**Point defects in crystals that contain magnesium: maximum shift of a host atom, defect formation energy and outward shift of the neighbours**

In this experiment the maximum shift of a host atom, defect formation energy and outward shift of the neighbours of 7 point defects in crystals that contain magnesium were computed with PET-MAD-S 1.6+D3(BJ), and UPET was used for all runs. The table collects the results.

| crystal | crystal structure | defect | max. shift of a host atom (Å) | defect formation energy (eV) | mean outward shift of neighbours (Å) |
|---|---|---|---|---|---|
| MgGaInTe4 | I-4 | In-on-Ga antisite, cell of 35 atoms | 0.15 | -0.08 | 0.15 |
| Mg2Zn3S5 | R3m | Zn-on-Mg antisite (site 2 of 2), cell of 30 atoms | 0.08 | 1.30 | -0.08 |
| MgZn6Te7 | R3m | Zn vacancy (site 5 of 6), cell of 41 atoms | 0.20 | 2.53 | -0.15 |
| MgSc2S4 | spinel | S vacancy, cell of 27 atoms | 0.41 | 4.95 | -0.05 |
| Mg3Zn2S5 | I4/mmm | Mg vacancy (site 2 of 2), cell of 49 atoms | 0.22 | 5.08 | 0.09 |
| Mg2ZrTiS6 | R3 | Mg vacancy (site 2 of 2), cell of 39 atoms | 0.21 | 5.13 | 0.01 |
| MgMoH2O5 | P-1 | Mg vacancy, cell of 35 atoms | 2.41 | 9.11 | -0.05 |

Crystals with a higher defect formation energy tend to have a larger maximum shift of a host atom as well. The Mg vacancy in Mg2ZrTiS6 and the S vacancy in MgSc2S4 go against this tendency: the Mg vacancy in Mg2ZrTiS6 has the higher defect formation energy (5.13 eV against 4.95 eV), yet its maximum shift of a host atom is smaller, 0.21 Å against 0.41 Å. Of all crystals in the table, the Mg vacancy in MgMoH2O5 has the largest maximum shift of a host atom, at 2.41 Å, and the Zn-on-Mg antisite in Mg2Zn3S5 the smallest, at 0.08 Å.

The defects are neutral, and their energies are for atoms exchanged with the pure elements.